**A table of density of states near the Fermi level and Fermi velocity for crystals of two elements**

Here we look at 8 crystals of two elements. Their density of states near the Fermi level and Fermi velocity, given in the table, come from calculations with rSCAN carried out in VASP 6.6.1. Before these calculations, the structures were relaxed with PBE, a different method. Only the mean atomic mass does not stem from the calculations, since the formula already determines it.

| crystal | structure | DOS within 0.2 eV of the Fermi level (states/eV per atom) | mean Fermi velocity (×10⁵ m/s) | mean atomic mass (u) |
|---|---|---|---|---|
| TaRu | CsCl type | 1.51 | 3.40 | 141.0 |
| NbRu | P4/mmm | 1.14 | 4.74 | 97.0 |
| Ni2W | I4/mmm | 0.59 | 1.82 | 100.4 |
| W2Mo | Fmmm | 0.47 | 7.55 | 154.5 |
| TiN | rock salt | 0.42 | 7.18 | 30.9 |
| InSb | Pmmn | 0.41 | 11.27 | 118.3 |
| InAg | P4/mmm | 0.33 | 12.92 | 111.3 |
| Ca2N | R-3m | 0.28 | 5.01 | 31.4 |

There is a general tendency for the density of states near the Fermi level to be lower in crystals whose Fermi velocity is higher, even if not every pair follows it. One exception is W2Mo compared with Ca2N. Its Fermi velocity of 7.55 ×10⁵ m/s exceeds the 5.01 ×10⁵ m/s of Ca2N, while its density of states near the Fermi level of 0.47 states/eV per atom is higher than the 0.28 states/eV per atom of Ca2N. The Fermi velocity ranges from 1.82 ×10⁵ m/s for Ni2W up to 12.92 ×10⁵ m/s for InAg.